## Computed maximum lasting d-shell moment and maximum instantaneous d-shell moment of selected crystals that contain magnesium

Calculations were carried out with w2dynamics at the PBEsol+DMFT level for 15 crystals that contain magnesium. The maximum lasting d-shell moment and maximum instantaneous d-shell moment obtained are listed below. Prior to these calculations, the structures were relaxed with PBEsol. The DMFT results are for the paramagnetic state at 600 K.

| crystal | structure | max. lasting moment of a d shell (μB) | max. instantaneous moment of a d shell (μB) |
|---|---|---|---|
| MgNi5Te6 | P-31m | 0.2 | 0.99 |
| MgNi2Te3 | P6_322 | 0.2 | 0.99 |
| Mg2NiTe3 | P6_322 | 0.4 | 1.03 |
| MgCo2Si | Heusler | 0.2 | 1.31 |
| MgTiN2 | I-42d | 0.0 | 1.38 |
| Mg2NbO3 | P-3m1 | 0.1 | 1.53 |
| MgVO3 | Cmcm | 1.0 | 1.58 |
| MgTiGaIr | F-43m | 0.0 | 1.63 |
| MgMoF6 | R-3 | 1.9 | 2.09 |
| MgVO2 | C2/m | 2.9 | 2.95 |
| Mg2VO3 | C2/m | 2.9 | 2.95 |
| MgVS2 | C2/m | 2.9 | 3.05 |
| MgVSe2 | C2/m | 3.0 | 3.09 |
| La2MgMnO6 | R-3 | 2.9 | 3.12 |
| MgMn2Co | F-43m | 3.2 | 3.43 |

A mean maximum lasting d-shell moment of 2.5 μB is obtained for the 5 crystals that contain vanadium, compared with 0.9 μB for the rest. A tendency is observed for the maximum lasting d-shell moment to be larger where the maximum instantaneous d-shell moment is larger. Not every pair fits. For MgTiGaIr the maximum instantaneous d-shell moment is 1.63 μB and the maximum lasting d-shell moment is 0.0 μB. For Mg2NiTe3 they are 1.03 μB and 0.4 μB. The maximum lasting d-shell moment of MgTiGaIr is smaller, although its maximum instantaneous d-shell moment is larger.